The table lists the minimum direct gap and mean nearest-neighbour distance of 12 crystals that contain mercury. All values were calculated with PBE in VASP 6.6.1.

```
crystal             minimum direct gap (eV)  mean nearest-neighbour distance (Å)
Mg2HgSe2S (Imm2)                       1.12                                2.558
MgHgS2 (P3m1)                          0.76                                2.505
Al2In2CdHgO8 (Pm)                      0.53                                2.018
BaHgPbSe3 (P-6)                        1.06                                2.945
SrHgPbSe3 (P-6)                        0.89                                2.917
Cd6HgTe6Se (Cm)                        0.26                                2.817
Zn2Cd5HgSe8 (P3m1)                     0.16                                2.618
La2HgSnO6 (R-3)                        1.58                                2.180
Ga2HgS4 (P-42m)                        1.22                                2.359
BaHgGeSe4 (Ama2)                       1.36                                2.563
HgPb4S5 (I-4m2)                        1.04                                2.798
CdHgC2S6 (R-3)                         0.91                                1.920
```

The minimum direct gap and the mean nearest-neighbour distance show no clear relation in this table. BaHgPbSe3 has the largest mean nearest-neighbour distance in the table, 2.945 Å. The smallest mean nearest-neighbour distance belongs to CdHgC2S6, with 1.920 Å.

A calculation like this does not show that a crystal can be made. Some of these crystals exist only on paper.